Density, Poisson's ratio and volume per atom of crystals of three elements

Calculated values of density, Poisson's ratio and volume per atom are reported here for 12 crystals of three elements. They were obtained with VASP 6.6.1 at the PBEsol level.

| crystal | density (g/cm³) | Poisson's ratio | volume per atom (Å³) |
|---|---|---|---|
| Ga2InAs3 (P3m1) | 5.402 | 0.268 | 24.54 |
| CdAuSn2 (P-3m1) | 9.280 | 0.370 | 24.46 |
| Al6As5P (Cm) | 3.493 | 0.271 | 22.48 |
| Cu2ICl (P-4m2) | 5.392 | 0.383 | 22.28 |
| ZnHgS2 (P6_3mc) | 6.171 | 0.350 | 22.21 |
| ScCuSn (half-Heusler) | 6.487 | 0.246 | 19.39 |
| Zr2BC (P4/mmm) | 6.328 | 0.239 | 13.47 |
| ScInO3 (R3c) | 5.657 | 0.327 | 12.20 |
| TiSiC2 (P6_3mc) | 3.592 | 0.331 | 11.55 |
| AlCoCu (I4mm) | 7.174 | 0.300 | 11.53 |
| Hf3Si3N8 (R3) | 7.569 | 0.295 | 11.47 |
| MgZnO2 (P4/nmm) | 5.285 | 0.270 | 9.56 |

Cu2ICl shows the highest Poisson's ratio of all entries, 0.383. At the other end of the range lies Zr2BC, with 0.239. We find no consistent trend linking the volume per atom to the Poisson's ratio among the entries listed.